## Point defects in crystals that contain tellurium: defect formation energy and outward shift of the neighbours

The table below gives the defect formation energy and outward shift of the neighbours of 10 point defects in crystals that contain tellurium, calculated with PET-OMAD-S in UPET.

| crystal | crystal structure | defect | defect formation energy (eV) | mean outward shift of neighbours (Å) |
|---|---|---|---|---|
| HgZnTe2 | P3m1 | Te-on-Hg antisite, cell of 36 atoms | 1.80 | 0.088 |
| AlAgTe2 | R-3m | Ag-on-Al antisite, cell of 52 atoms | 0.84 | 0.078 |
| Pb2TeSe | P4mm | Pb vacancy (next to 4 Se and 2 Te), cell of 31 atoms | 1.60 | 0.049 |
| Mo5Te2Se8 | – | Te-on-Se antisite (site 4 of 8), sheet, cell of 30 atoms | 0.75 | -0.001 |
| HfSnTe2S2 | Imma | S-on-Sn antisite, cell of 24 atoms | 1.94 | -0.078 |
| Sn3TeSe2 | Immm | Se-on-Te antisite, cell of 30 atoms | -0.35 | -0.097 |
| Ge3TeSeS | Cm | Ge-on-Se antisite, cell of 24 atoms | 1.26 | -0.121 |
| CdPbTe2 | R-3m | Cd-on-Pb antisite, cell of 28 atoms | 0.29 | -0.130 |
| Cd2HgTe3 | I-4m2 | Hg vacancy, cell of 29 atoms | 1.61 | -0.335 |
| AgInTe2 | R3m | Te vacancy (next to 1 Ag and 3 In), cell of 27 atoms | 2.12 | -0.336 |

The outward shift of the neighbours ranges from -0.336 Å for the Te vacancy in AgInTe2 to 0.088 Å for the Te-on-Hg antisite in HgZnTe2. I see no clear relation between the outward shift of the neighbours and the defect formation energy in this table.